Values of density and mean nearest-neighbour distance for crystals of space group P2/m

For 15 crystals of space group P2/m, the density and mean nearest-neighbour distance were computed with LDA using CP2K, and the results are given in the table. As a quantity determined by the formula, the mean atomic mass is not among the calculated results.

```
crystal       density (g/cm³)  mean nearest-neighbour distance (Å)  mean atomic mass (u)
Sn4Pb2Te3Se3              7.3                                 3.01                   126
MoSnTe4                   7.2                                 2.74                   121
GeSn3Te8                  6.9                                 2.96                   121
ZrTiSn2Te8                6.6                                 2.82                   116
Zr2TiSnTe8                6.6                                 2.80                   114
Zr2TiMoTe8                7.1                                 2.77                   112
LaYGeI2                   5.6                                 3.00                   111
MoSnSe4                   6.6                                 2.55                    88
GeSn3Se8                  6.1                                 2.64                    88
VSbSe4                    6.1                                 2.51                    81
Al3Cu2Ag                  6.3                                 2.58                    53
Y2ScAlN4                  5.4                                 2.23                    38
TiAl                      4.1                                 2.68                    37
Si5Ge                     3.0                                 2.34                    36
ScAlCu2O4                 5.0                                 1.86                    33
```

In most cases, a crystal with a larger mean nearest-neighbour distance than another also has the higher mean atomic mass of the two. The tendency does not hold for LaYGeI2 and MoSnTe4: LaYGeI2 has the larger mean nearest-neighbour distance of the two, 3.00 Å against 2.74 Å, but its mean atomic mass, 111 u, is lower than that of MoSnTe4, 121 u. Among these crystals, Sn4Pb2Te3Se3 shows the largest mean nearest-neighbour distance (3.01 Å), while ScAlCu2O4 shows the smallest (1.86 Å). A similar mean nearest-neighbour distance, 2.64 Å for GeSn3Se8 and 2.68 Å for TiAl, does not imply a similar mean atomic mass here, since the values are 88 u and 37 u. Calculations of this kind do not show whether all of these crystals can be made, and some of them exist only on paper.